Band gaps of crystals of space group R3m that contain phosphorus

I ran LDA calculations in SIESTA 5.4.2 for 12 crystals of space group R3m that contain phosphorus, and the table gives the resulting band gaps. The geometries came from an earlier relaxation with PBE. I took the mean atomic mass directly from the formula, as it did not come out of the calculations.

```
crystal,mean atomic mass (u),band gap (eV)
AlB4PN4,16,0.00
Ga2In2Sb3P,96,0.00
Ga4InP5,55,0.82
Al2Ga3As4P,59,0.76
Ga2AsP,61,0.66
AlInAsP,62,1.01
Ga5As4P,68,0.26
AlGaIn2P4,56,0.69
Al4InAs2P3,47,1.25
Al2In3P5,55,1.15
Ga2In3AsP4,68,0.21
Al5As2P2N,36,0.00
```

There was no clear trend between the mean atomic mass and the band gap in this set. I split the table into the 7 crystals that contain indium and the remainder. The mean band gap was 0.73 eV for the first group and 0.34 eV for the second.